We look at 13 crystals of the WC type. Their lattice parameter c, Fermi velocity, volume per atom and density of states near the Fermi level were calculated with MS2. The code was VASP.

| crystal | c (Å) | mean Fermi velocity (×10⁵ m/s) | volume per atom (Å³) | DOS within 0.2 eV of the Fermi level (states/eV per atom) |
|---|---|---|---|---|
| AuPt | 4.77 | 7.242 | 15.9 | 0.5 |
| InP | 3.39 | 8.676 | 21.2 | 0.4 |
| NbCo | 4.25 | 3.362 | 14.5 | 1.1 |
| MoN | 2.85 | 6.438 | 10.1 | 0.5 |
| MoC | 2.82 | 5.630 | 10.3 | 0.2 |
| HfV | 4.32 | 2.923 | 18.2 | 0.7 |
| TaCo | 4.19 | 3.256 | 14.3 | 1.1 |
| HfN | 2.88 | 3.503 | 11.7 | 0.7 |
| TiCo | 3.76 | 2.184 | 13.2 | 1.4 |
| CrN | 2.58 | 3.373 | 7.9 | 0.7 |
| WN | 2.89 | 7.384 | 10.1 | 0.5 |
| LuHf | 5.14 | 2.953 | 24.1 | 1.2 |
| ZrHf | 5.07 | 3.516 | 22.3 | 0.8 |

TiCo has the highest density of states near the Fermi level, at 1.4 states/eV per atom. MoC has the lowest, at 0.2 states/eV per atom. Sort the crystals by Fermi velocity. The density of states near the Fermi level then mostly falls along the list. So a higher Fermi velocity tends to go with a lower density of states near the Fermi level. The tendency does not hold for NbCo and HfV. The Fermi velocity is 3.362 ×10⁵ m/s for NbCo and 2.923 ×10⁵ m/s for HfV. The density of states near the Fermi level is 1.1 states/eV per atom for NbCo and 0.7 states/eV per atom for HfV, so higher for NbCo. WN and MoC are another exception. The Fermi velocity of WN is higher, 7.384 ×10⁵ m/s against 5.630 ×10⁵ m/s. Yet its density of states near the Fermi level is higher: 0.5 states/eV per atom against 0.2 states/eV per atom. Group the crystals. 3 of them contain cobalt, with a mean density of states near the Fermi level of 1.2 states/eV per atom. The others give a mean of 0.6 states/eV per atom.